Below, 13 tin-doped crystals are listed together with their substitution energy and distance to the site's neighbours, which were obtained from PET-MAD-S 1.6 calculations in UPET.

```
crystal      crystal structure                                                                defect  substitution energy (eV)  mean distance to neighbours (Å)
Al3Ga3Sb2P4               Pmm2                                            Sn-doped, cell of 24 atoms                      0.95                           2.5909
NiPt5SiGe3                Amm2                                            Sn-doped, cell of 30 atoms                      0.23                           2.6710
Si2Ge3                     R3m                                            Sn-doped, cell of 30 atoms                      0.50                           2.5568
Cu2SiS3                     Cc                                            Sn-doped, cell of 36 atoms                      0.91                           2.4388
Ti                         fcc                                            Sn-doped, cell of 27 atoms                     -1.49                           2.9656
ThSb2                     Cmme   Sn-doped, +1.5% biaxial strain in the (110) plane, cell of 24 atoms                      1.46                           3.2973
Al4Ga2AsP5                  Cm                                            Sn-doped, cell of 36 atoms                      1.46                           2.5231
Cu3AsS4                  P-43m                                            Sn-doped, cell of 32 atoms                     -1.34                           2.4343
ZrN                  rock salt                                            Sn-doped, cell of 32 atoms                      5.70                           2.2702
Mg2Ge             antifluorite                                            Sn-doped, cell of 48 atoms                      0.44                           2.8470
SiGe                      Iba2                                            Sn-doped, cell of 32 atoms                      0.34                           2.5989
AlGa2As3                  Imm2  Sn-doped, +0.75% biaxial strain in the (001) plane, cell of 30 atoms                      1.95                           2.5711
Bi2TeO2                 I4/mmm                                            Sn-doped, cell of 25 atoms                      0.07                           2.2848
```

No clear relation between the distance to the site's neighbours and the substitution energy is seen in this table. A clear difference in substitution energy is found between Sn-doped ZrN (5.70 eV) and Sn-doped Bi2TeO2 (0.07 eV), despite a nearly identical distance to the site's neighbours of 2.2702 Å and 2.2848 Å. The lowest substitution energy was calculated for Sn-doped Ti and the highest for Sn-doped ZrN, with values of -1.49 eV and 5.70 eV respectively.